### Band gaps for a set of crystals that contain bromine

The table below gives the band gaps of 13 crystals that contain bromine, calculated with PBE in FLEUR MaX-R8.1. I should add that the mean atomic mass comes from the formula, not from the calculations.

| crystal | band gap (eV) | mean atomic mass (u) |
|---|---|---|
| K3IBr2 (P-3m1) | 3.7 | 67.33 |
| Cs2Ge2Br3Cl3 (P-4m2) | 0.9 | 75.71 |
| NaAgBrCl (R3m) | 2.2 | 61.55 |
| CsBr (CsCl type) | 4.2 | 106.41 |
| Ag2BrCl (P4/mmm) | 0.6 | 82.77 |
| Rb2Na2PBr (P4mm) | 0.2 | 54.63 |
| Cs3BrCl2 (P-3m1) | 4.7 | 91.59 |
| Cs2Rb2BrCl3 (P4mm) | 4.6 | 77.88 |
| SrAgSeBr (P4/nmm) | 0.7 | 88.59 |
| Cd2BiBr (P-6m2) | 0.0 | 128.43 |
| Cd4CBr4 (I4/mmm) | 0.0 | 86.81 |
| Ag3IBr2 (P-3m1) | 0.6 | 101.72 |
| Na2Tl2PBr (P4mm) | 0.3 | 94.27 |

The mean band gap is 3.6 eV for the 4 crystals that contain caesium, against 0.9 eV for the rest. Across these crystals, the band gap and the mean atomic mass vary without any clear relation to each other.